### Computed bulk modulus, density, transverse speed of sound and longitudinal speed of sound across crystals that contain vanadium

For 12 crystals that contain vanadium, the bulk modulus, density, transverse speed of sound and longitudinal speed of sound shown below come from calculations with PET-OMat-S, run in UPET 0.3.1.

| crystal | structure | bulk modulus (GPa) | density (g/cm³) | transverse speed of sound (km/s) | longitudinal speed of sound (km/s) |
|---|---|---|---|---|---|
| Sr2VSbO6 | Amm2 | 70.5 | 4.555 | 2.66 | 4.991 |
| TaVMoO8 | P1 | 98.2 | 4.982 | 3.28 | 5.834 |
| ZrHfTi4V2Si8 | Cmmm | 131.1 | 5.424 | 2.95 | 5.981 |
| Zr2VCN2 | P-3m1 | 225.5 | 6.658 | 4.63 | 7.901 |
| HfVO4 | P2_1/c | 211.0 | 7.065 | 3.76 | 6.980 |
| VW2Si6 | Immm | 198.7 | 8.065 | 4.33 | 7.043 |
| VCu3 | P4/mmm | 152.8 | 8.222 | 2.41 | 5.128 |
| TiVCo4Sn2 | P4/nmm | 164.4 | 8.573 | 3.07 | 5.635 |
| V5W2N7 | P-6m2 | 346.2 | 9.326 | 4.89 | 8.310 |
| TaV2WC4 | C2/m | 291.9 | 10.681 | 4.04 | 7.008 |
| Hf3VB4 | Pm | 197.9 | 10.866 | 3.82 | 6.138 |
| Ta2VW3C6 | Cm | 329.0 | 13.453 | 3.81 | 6.620 |

V5W2N7 tops the list for bulk modulus with 346.2 GPa, while Sr2VSbO6 comes last with 70.5 GPa. As a rule, longitudinal speed of sound and bulk modulus rise together in this table.

The tendency has exceptions, among them VW2Si6 and Ta2VW3C6. Although the longitudinal speed of sound of VW2Si6 is higher, at 7.043 km/s against 6.620 km/s, its bulk modulus is lower: 198.7 GPa against 329.0 GPa. For bulk modulus, the 4 crystals that contain tungsten average 291.4 GPa, against 156.4 GPa for the others.